Each row holds one of 11 point defects in crystals that contain phosphorus, together with its distance to the site's neighbours and change in volume per atom. The values come from GFN1-xTB calculations run in tblite 0.8.0.

| crystal | crystal structure | defect | mean distance to neighbours (Å) | change in volume (%) |
|---|---|---|---|---|
| GaAlP2 | P-4m2 | C-doped, cell of 32 atoms | 2.12 | −3.12 |
| InP | zinc blende | Au-doped, cell of 32 atoms | 2.53 | −0.90 |
| AlInP2 | I-42d | Zn-doped, cell of 32 atoms | 2.58 | −0.16 |
| Ga6SbAs2P3 | P3m1 | S-doped, cell of 36 atoms | 2.54 | 0.58 |
| Al5AsP4 | R3m | S-doped, cell of 40 atoms | 2.42 | 1.34 |
| GaInP2 | R3m | 25% Zn | 2.50 | 1.40 |
| Al4AsP3 | R3m | S-doped, cell of 32 atoms | 2.40 | 1.41 |
| AlGaAsP | R3m | Ge-doped, cell of 28 atoms | 2.58 | 1.45 |
| Al2GaAs2P | Cm | Te-doped, cell of 36 atoms | 2.65 | 2.51 |
| Al3AsP2 | C222 | Cd-doped, cell of 24 atoms | 2.77 | 2.55 |
| Ga3AsP2 | Cm | 16.7% Hg | 2.66 | 3.60 |

The largest distance to the site's neighbours in the table belongs to Cd-doped Al3AsP2, at 2.77 Å, and the smallest to C-doped GaAlP2, at 2.12 Å. On the whole, distance to the site's neighbours follows change in volume per atom: where the change in volume per atom is larger, the distance to the site's neighbours tends to be larger. Against this tendency, S-doped Al4AsP3 has a larger change in volume per atom than Zn-doped AlInP2 (1.41 % against −0.16 %) but a smaller distance to the site's neighbours (2.40 Å against 2.58 Å).